# Volume per atom and formation energy of crystals of space group Pnma that contain oxygen: calculated values

Listed below are 9 crystals of space group Pnma that contain oxygen together with their volume per atom and formation energy. These quantities were computed with PBE+U, and the calculations were run in VASP 6.6.1. The column for mean atomic mass is derived from the composition of each crystal rather than from the calculations.

| crystal | mean atomic mass (u) | volume per atom (Å³) | formation energy (eV/atom) |
|---|---|---|---|
| NiSO3 | 28 | 10.78 | -1.47 |
| ErFeO3 | 54 | 11.35 | -2.91 |
| NdFeO3 | 50 | 12.20 | -2.82 |
| EuSc2O4 | 44 | 12.75 | -3.73 |
| MnPdBO4 | 34 | 13.67 | -1.89 |
| MnIO4 | 41 | 13.88 | -1.27 |
| EuEr2O4 | 79 | 14.53 | -3.77 |
| GdVTlO4 | 68 | 15.28 | -2.58 |
| RbNa2MnO3 | 33 | 16.03 | -1.72 |

A higher formation energy is, for the most part, accompanied by a lower mean atomic mass. GdVTlO4 and EuSc2O4 do not follow the tendency. The formation energy is -2.58 eV/atom for GdVTlO4 and -3.73 eV/atom for EuSc2O4, so higher for GdVTlO4, while the mean atomic mass of GdVTlO4 (68 u) is higher than that of EuSc2O4 (44 u). EuSc2O4 and EuEr2O4 have nearly the same formation energy, -3.73 eV/atom and -3.77 eV/atom, yet their mean atomic masses differ clearly, at 44 u and 79 u.